Density and volume per atom of crystals that contain mercury, calculated values

The table below gives the density and volume per atom of 12 crystals that contain mercury, as calculated with PBEsol in GPAW. The values of mean atomic mass are taken from the formula of each crystal and were not calculated.

```json
[
  {"crystal": "K2Hg3Ge2S8 (C2)", "density (g/cm³)": 4.657, "volume per atom (Å³)": 25.71, "mean atomic mass (u)": 72.11},
  {"crystal": "CdHgSnS4 (I-4)", "density (g/cm³)": 5.362, "volume per atom (Å³)": 24.77, "mean atomic mass (u)": 79.99},
  {"crystal": "GaAgHg2S4 (Pmn2_1)", "density (g/cm³)": 6.282, "volume per atom (Å³)": 23.36, "mean atomic mass (u)": 88.38},
  {"crystal": "Ba4ZnCu2HgO8 (I4/mmm)", "density (g/cm³)": 6.304, "volume per atom (Å³)": 17.62, "mean atomic mass (u)": 66.90},
  {"crystal": "MgZnHg2Te4 (Pmm2)", "density (g/cm³)": 6.404, "volume per atom (Å³)": 32.45, "mean atomic mass (u)": 125.16},
  {"crystal": "CdHgSeS (P3m1)", "density (g/cm³)": 6.572, "volume per atom (Å³)": 26.78, "mean atomic mass (u)": 106.01},
  {"crystal": "Cu2HgSnTe4 (Fmm2)", "density (g/cm³)": 6.741, "volume per atom (Å³)": 29.46, "mean atomic mass (u)": 119.60},
  {"crystal": "HgTe (wurtzite)", "density (g/cm³)": 7.897, "volume per atom (Å³)": 34.51, "mean atomic mass (u)": 164.09},
  {"crystal": "Hg2TeSe (Pmc2_1)", "density (g/cm³)": 7.957, "volume per atom (Å³)": 31.71, "mean atomic mass (u)": 151.94},
  {"crystal": "HgCdSe2 (P4/mmm)", "density (g/cm³)": 8.655, "volume per atom (Å³)": 22.59, "mean atomic mass (u)": 117.74},
  {"crystal": "Hg2Ge (I4_1/amd)", "density (g/cm³)": 11.565, "volume per atom (Å³)": 22.68, "mean atomic mass (u)": 157.94},
  {"crystal": "CdHg (WC type)", "density (g/cm³)": 11.826, "volume per atom (Å³)": 21.98, "mean atomic mass (u)": 156.50}
]
```

Crystals with a higher density tend, on the whole, to have a higher mean atomic mass as well. An exception is found in Ba4ZnCu2HgO8 and CdHgSnS4. The density of Ba4ZnCu2HgO8 is higher (6.304 g/cm³ against 5.362 g/cm³), but its mean atomic mass, at 66.90 u, is lower than that of CdHgSnS4, at 79.99 u. The lower density of CdHgSnS4 compared with Ba4ZnCu2HgO8 follows from its volume per atom. At 24.77 Å³ against 17.62 Å³, this outweighs the heavier atoms of CdHgSnS4. At the upper end of the range in density stands CdHg, with 11.826 g/cm³. At the lower end stands K2Hg3Ge2S8, with 4.657 g/cm³. The 4 crystals that contain sulfur have a mean density of 5.718 g/cm³, while the remaining crystals have a mean of 8.419 g/cm³. Although the density of Ba4ZnCu2HgO8 (6.304 g/cm³) is close to that of MgZnHg2Te4 (6.404 g/cm³), their mean atomic masses differ markedly: 66.90 u against 125.16 u.